Calculated electron affinity, ionisation energy and band gap of sheets that contain tin

Listed below are electron affinity, ionisation energy and band gap of 6 sheets that contain tin. Every value was calculated with PBE using GPAW. All structures come from an earlier relaxation with r2SCAN, a different method.

| crystal | electron affinity (eV) | ionisation energy (eV) | band gap (eV) |
|---|---|---|---|
| ZrSn2S6 | 5.66 | 6.59 | 0.9 |
| HfSn3S8 | 5.78 | 6.57 | 0.8 |
| ZrSn3S8 | 5.84 | 6.55 | 0.7 |
| TiSn3S8 | 5.92 | 6.42 | 0.5 |
| ZrSn2Se5S | 5.46 | 5.86 | 0.4 |
| ZrSn2Se6 | 5.49 | 5.76 | 0.3 |

With 6.59 eV, ZrSn2S6 has the highest ionisation energy in the table, while ZrSn2Se6 has the lowest, 5.76 eV. The order by ionisation energy and the order by band gap are identical for every crystal in the table.